Work function and mean nearest-neighbour distance of films that contain germanium

What we had here were 17 films that contain germanium, and for each of them we calculated the work function and mean nearest-neighbour distance with PBEsol, using GPAW 26.7.0.

```
crystal         crystal structure                     film  work function (eV)  mean nearest-neighbour distance (Å)
GePbBi2(001)                    –  13 Å, Ge at the surface                 4.4                               2.9324
GeBiTe2(11-20)               R-3m                    4.1 Å                 4.2                               2.7853
ZrGe(100)                    Pnma                   14.0 Å                 2.8                               2.6583
TaGe2(001)                   Fddd                   11.1 Å                 4.5                               2.5945
SrCu2Ge2(100)              I4/mmm                    8.4 Å                 4.0                               2.5597
MnAlGe(001)                P4/nmm                   11.7 Å                 4.6                               2.5563
TiGe2(100)                   Fddd                    6.3 Å                 4.1                               2.5444
W3Si5Ge(001)                   C2                   19.9 Å                 4.4                               2.5210
WMoGe2(10-10)               P-3m1                   10.9 Å                 4.5                               2.5097
PdPtGe2(010)               Pmc2_1                   18.4 Å                 4.8                               2.4714
PtIrSiGe(100)              Pmn2_1                   10.8 Å                 4.9                               2.3970
CaNi2Ge2(100)              I4/mmm                    4.0 Å                 4.0                               2.3963
NiPtGe2(010)               P2_1/m                    7.2 Å                 4.7                               2.3667
Ni2Ge(010)                   Pnma                    7.6 Å                 4.9                               2.3566
NiPtSiGe(010)              P2_1/m                    3.5 Å                 4.5                               2.2731
BeGeAs2(11-20)               P3m1                    5.7 Å                 5.3                               2.2694
GeO2(001)                I4_1/amd                   13.7 Å                 6.7                               1.8885
```

The largest work function in the table belonged to GeO2(001) (6.7 eV), and the smallest work function belonged to ZrGe(100) (2.8 eV). As a tendency rather than a strict rule, the crystals with the larger work functions had the smaller mean nearest-neighbour distances.

Take TaGe2(001) and CaNi2Ge2(100). TaGe2(001) had a larger work function (4.5 eV vs. 4.0 eV) but a larger mean nearest-neighbour distance (2.5945 Å vs. 2.3963 Å), which went against the trend. Likewise, when we put GePbBi2(001) next to SrCu2Ge2(100), GePbBi2(001) had the larger work function at 4.4 eV compared with 4.0 eV, but for mean nearest-neighbour distance it was the other way round from what the trend suggested, with 2.9324 Å for GePbBi2(001) being larger than 2.5597 Å for SrCu2Ge2(100).